### Shear modulus and elastic constant C13 for a set of crystals of four elements

The 18 crystals of four elements in the table are listed with their shear modulus and elastic constant C13. These were obtained from calculations with PBEsol in the unnamed plane-wave code.

```
crystal              shear modulus (GPa)  C13 (GPa)
AlRuWC (P-6m2)                     102.6      166.7
TiNbMoC2 (R3m)                     138.4      151.8
LuGa2InO6 (P-3m1)                   77.6      142.7
Zr2Mo2CN (I-4m2)                    80.6      136.0
Nb2VCN2 (I4mm)                     162.4      134.9
LuYV2O8 (I-4)                       61.7      105.9
Hf2TiVN4 (I4/mmm)                  168.6      103.7
SrCaTi2O6 (P4/mmm)                 112.6      102.4
ScInCdO4 (R3m)                      36.4       96.3
GaBiTeO6 (P312)                     64.5       94.7
Ba2ZrGeO6 (P4/mmm)                 106.0       93.5
GaCuHg2S4 (I-4)                     24.2       62.1
MgBeGe2As4 (I-4)                    34.6       49.0
La2HfPbO6 (R-3)                     45.2       43.3
MgZn2Hg2Te5 (I-4m2)                 16.4       36.8
Sr2NiCuAs2 (P-6m2)                  41.3       34.7
Al2InSbAs2 (P3m1)                   28.3       33.4
MgGaInTe4 (I-4)                     15.1       21.5
```

A higher elastic constant C13 generally goes with a higher shear modulus. AlRuWC and Hf2TiVN4 run against this tendency. AlRuWC has the higher elastic constant C13, 166.7 GPa against 103.7 GPa, but its shear modulus, 102.6 GPa, is lower than the 168.6 GPa of Hf2TiVN4. Another counterexample: the elastic constant C13 is higher for LuYV2O8 (105.9 GPa) than for Ba2ZrGeO6 (93.5 GPa), whereas the shear modulus is lower for LuYV2O8 (61.7 GPa) than for Ba2ZrGeO6 (106.0 GPa). The elastic constant C13 is almost equal for Zr2Mo2CN and Nb2VCN2, at 136.0 GPa and 134.9 GPa. Their shear modulus differs clearly: 80.6 GPa against 162.4 GPa.